Crystals of three elements: calculated longitudinal speed of sound, estimated Vickers hardness and Poisson's ratio

Here you find 7 crystals of three elements with their longitudinal speed of sound, estimated Vickers hardness and Poisson's ratio, each calculated with vdW-DF-C09 in SIESTA 5.4.2.

```
crystal  structure  longitudinal speed of sound (km/s)  estimated Vickers hardness (GPa)  Poisson's ratio
Al2PN          R3m                                 8.3                              8.31            0.287
GaBP2          R3m                                 7.6                             11.77            0.211
GaBP2         P3m1                                 7.5                             11.72            0.206
Si2GeSn      P-4m2                                 5.5                              6.55            0.234
GaAlAs2        R3m                                 5.3                              6.04            0.259
In2PN        P-4m2                                 4.8                              4.95            0.329
GaAlSb2        R3m                                 4.4                              4.43            0.265
```

Of all entries, GaBP2 (R3m) shows the highest estimated Vickers hardness (11.77 GPa) and GaAlSb2 the lowest (4.43 GPa). As the estimated Vickers hardness rises, the longitudinal speed of sound tends to rise too. GaBP2 (R3m) and Al2PN go against the tendency. The estimated Vickers hardness of GaBP2 (R3m) is higher (11.77 GPa, compared with 8.31 GPa), and still its longitudinal speed of sound is lower: 7.6 km/s compared with 8.3 km/s. Averaged over the 4 crystals that contain phosphorus, the estimated Vickers hardness comes to 9.19 GPa. The other crystals give a mean of 5.67 GPa.